# Computed Debye temperature, elastic constant C13, longitudinal speed of sound and maximum zone-centre phonon frequency without LO shift for crystals of three elements

Calculations with SevenNet-0, carried out in SevenNet 0.13.0, provided the Debye temperature, elastic constant C13, longitudinal speed of sound and maximum zone-centre phonon frequency without LO shift of the 7 crystals of three elements given in the table.

| crystal | elastic Debye temperature (K) | C13 (GPa) | longitudinal speed of sound (km/s) | max. phonon at Γ, no LO shift (cm⁻¹) |
|---|---|---|---|---|
| Zr6Ga2Ag (P-62m) | 155.48 | 96.46 | 4.09 | 171.33 |
| Al5CuAg (P-6m2) | 288.40 | 76.82 | 5.06 | 311.62 |
| FeNi2Pt (R-3m) | 336.05 | 142.84 | 5.13 | 311.23 |
| TiMoSi (P-62m) | 373.62 | 132.72 | 6.07 | 396.33 |
| TaW2C3 (P-6m2) | 430.83 | 233.98 | 5.79 | 646.14 |
| CaTa2O6 (P4_2/mnm) | 446.98 | 115.09 | 6.12 | 845.65 |
| Sc3In2N5 (I4/mmm) | 592.95 | 133.74 | 7.38 | 527.41 |

The maximum zone-centre phonon frequency without LO shift ranges from 171.33 cm⁻¹ for Zr6Ga2Ag to 845.65 cm⁻¹ for CaTa2O6. In general, a higher Debye temperature is accompanied by a higher maximum zone-centre phonon frequency without LO shift. Counter to this tendency, the maximum zone-centre phonon frequency without LO shift of FeNi2Pt (311.23 cm⁻¹) is lower than that of Al5CuAg (311.62 cm⁻¹), even though the Debye temperature of FeNi2Pt is higher (336.05 K vs 288.40 K).